The table lists the mean nearest-neighbour distance and density of states near the Fermi level of 10 films that contain silicon, as calculated with r2SCAN in VASP.

```
crystal          crystal structure    film  mean nearest-neighbour distance (Å)  DOS within 0.2 eV of the Fermi level (states/eV per atom)
NiIrSi2(100)                Pmn2_1   3.4 Å                                 2.22                                                      0.665
NiPtSi2(010)                Pmc2_1   5.8 Å                                 2.30                                                      0.609
Hf2Ni3Si4(110)                Cmce   7.2 Å                                 2.36                                                      0.453
PtIrSiGe(100)               Pmn2_1   5.4 Å                                 2.39                                                      0.416
TiMoSi2(100)                Pmn2_1   7.9 Å                                 2.43                                                      0.657
ZrWSi2(010)                 Pmc2_1  10.0 Å                                 2.49                                                      0.479
MgIr2Si(110)               Heusler   4.2 Å                                 2.53                                                      0.679
HfSi(100)                     Pnma   6.8 Å                                 2.53                                                      0.401
TiTaSi2Ge2(110)               F222   8.5 Å                                 2.53                                                      0.563
BaAlSi(11-20)                P-6m2   8.6 Å                                 2.80                                                      0.555
```

Among the crystals listed, the density of states near the Fermi level is highest for MgIr2Si(110) at 0.679 states/eV per atom and lowest for HfSi(100) at 0.401 states/eV per atom. For these crystals, the mean nearest-neighbour distance shows no clear dependence on the density of states near the Fermi level.